The table lists the density of states near the Fermi level and formation energy of 12 crystals of two elements, calculated with PBE in CP2K.

```
crystal,structure,DOS within 0.2 eV of the Fermi level (states/eV per atom),formation energy (eV/atom)
TiAl2,Fddd,1.19,-0.1794
In4Ag,I4/mmm,0.39,0.0080
Nb2W3,Fmmm,0.53,-0.0268
AlCu,CsCl type,0.34,-0.1506
GaAs,NiAs type,0.45,-0.0129
Au2Pd,Cmcm,0.32,-0.0893
HfPt5,F-43m,0.56,-0.5212
TiTe,rock salt,1.81,-0.3487
CrAs,NiAs type,0.57,-0.2319
TiMo4,Fmmm,0.81,-0.0567
AlPt,P2_13,0.17,-1.0529
Ag3Ir,Pnnm,0.55,0.3172
```

Knowing the density of states near the Fermi level of a crystal in this set gives little indication of its formation energy. Although the density of states near the Fermi level is nearly equal for HfPt5 and Ag3Ir (0.56 states/eV per atom against 0.55 states/eV per atom), their formation energy differs markedly: -0.5212 eV/atom against 0.3172 eV/atom.